# Table of volume per atom and elastic constant C44 for crystals that contain chlorine

Calculations with SevenNet-0+D3(BJ) in SevenNet 0.13.0 gave volume per atom and elastic constant C44 for 10 crystals that contain chlorine, as tabulated below.

| crystal | structure | volume per atom (Å³) | C44 (GPa) |
|---|---|---|---|
| KCl | rock salt | 30.8 | 7.53 |
| Sc2Br3Cl3 | R3 | 27.5 | 3.42 |
| CdCl2 | CdI2 type | 25.7 | 3.90 |
| ZnCl2 | P4_2/nmc | 24.3 | 8.51 |
| BaLiCl3 | cubic perovskite | 23.0 | 17.00 |
| MgCl2 | CdI2 type | 22.5 | 4.54 |
| Ca2NCl | P-3m1 | 18.8 | 16.57 |
| NbSbN2Cl2 | R3m | 17.9 | 14.00 |
| Ca3Ga2Cl2O5 | I4/mmm | 14.0 | 43.77 |
| Li3Cl2F | I4/mmm | 13.9 | 26.02 |

Crystals with a higher elastic constant C44 mostly have a smaller volume per atom. Compare KCl and CdCl2: KCl has the higher elastic constant C44 (7.53 GPa, 3.90 GPa), yet its volume per atom of 30.8 Å³ is larger than that of CdCl2, 25.7 Å³. Of all entries, KCl shows the largest volume per atom and Li3Cl2F the smallest: 30.8 Å³ against 13.9 Å³.